## Calculated band gaps of crystals of space group Cm

Set: 10 crystals of space group Cm. Quantities: band gaps. Source: SCAN calculations in GPAW 26.7.0. Structures come from an earlier relaxation with PBE. The mean atomic mass was not computed in these runs. It is set by the composition.

```
crystal     band gap (eV)  mean atomic mass (u)
In8SbP7              0.00                    79
NiCu4Ag              0.00                    70
HfNb5C5              0.00                    64
Si4Sn5C3             0.00                    62
Al5In2As6P           1.39                    60
Al3Co2Ag2            0.00                    59
Ga8SbP7              0.72                    56
YAlInN3              1.58                    45
AlGa2InO6            2.59                    38
Al8SbP7              0.79                    35
```

A larger band gap usually goes with a lower mean atomic mass in this table. The trend fails for Al5In2As6P against Ga8SbP7. Band gap: 1.39 eV and 0.72 eV. Mean atomic mass: 60 u and 56 u. The mean atomic mass of Al5In2As6P is higher despite the larger band gap.

YAlInN3 and Al8SbP7 are another exception. YAlInN3 has the larger band gap, 1.58 eV against 0.79 eV. Yet its mean atomic mass is higher, 45 u against 35 u. Al8SbP7 0.79 eV, Ga8SbP7 0.72 eV, In8SbP7 0.00 eV. Here one element moves down its group, and the band gap falls each time. Group 1: the 4 crystals that contain indium, mean band gap 1.39 eV. Group 2: all others, mean band gap 0.25 eV. Calculations like these do not tell whether a crystal can actually be made. Several of the crystals here exist only on paper.